This table holds 8 films that contain gold. Each row gives the surface energy and density of states near the Fermi level, calculated with PBEsol in GPAW.

```
crystal          crystal structure    film  surface energy (J/m²)  DOS within 0.2 eV of the Fermi level (states/eV per atom)
Ag6Au(11-20)                   R-3  11.4 Å                   1.18                                                       0.28
CuAuSn2(010)                  Imm2   5.3 Å                   1.12                                                       0.63
LaAl3Au(100)                  I4mm   8.7 Å                   1.39                                                       0.65
Ti2AuPt(110)                P4/mmm   8.0 Å                   1.88                                                       1.13
Na2Au(101)                  I4/mcm   6.6 Å                   0.40                                                       0.29
Ni2AuSn(001)                  Cmcm   6.5 Å                   1.27                                                       0.66
Zr2Hf2CuAu(100)               C2/m  11.2 Å                   2.53                                                       1.43
InCu2Au2Sn(100)               I4mm   8.0 Å                   1.02                                                       0.37
```

Zr2Hf2CuAu(100) has the highest density of states near the Fermi level in the table, at 1.43 states/eV per atom. Ag6Au(11-20) has the lowest, at 0.28 states/eV per atom. The table shows a trend. The surface energy is usually higher in crystals whose density of states near the Fermi level is higher. An exception is InCu2Au2Sn(100) against Ag6Au(11-20): InCu2Au2Sn(100) has the higher density of states near the Fermi level of the two (0.37 states/eV per atom against 0.28 states/eV per atom), yet its surface energy of 1.02 J/m² is lower than that of Ag6Au(11-20) (1.18 J/m²).